We use VASP 6.6.1 to calculate, with PBEsol, the minimum direct gap, formation energy, extinction coefficient at 193 nm and median optical transition energy of 7 crystals that contain copper. The table collects the results.

```
crystal     structure  minimum direct gap (eV)  formation energy (eV/atom)  extinction coefficient at 193 nm  median optical transition energy (eV)
AlCuO2       P6_3/mmc                    2.521                     -2.1566                              0.79                                    4.5
CuBS2           I-42d                    1.634                     -0.4235                              1.24                                    5.3
YCuS2           P-4m2                    1.617                     -1.2048                              1.73                                    4.2
ScCuS2          I-42d                    1.334                     -1.1681                              1.46                                    3.5
ZrZnCu2Se4      I-42m                    0.781                     -0.5896                              1.67                                    3.2
VCuO3             R-3                    0.693                     -1.8144                              0.79                                    1.5
CdCu2SiTe4       Ama2                    0.210                     -0.1079                              2.24                                    2.8
```

The median optical transition energy and the minimum direct gap mostly go up together in this table. Compare CuBS2 and AlCuO2. The median optical transition energy of CuBS2 is higher, 5.3 eV against 4.5 eV, but its minimum direct gap is smaller: 1.634 eV against 2.521 eV.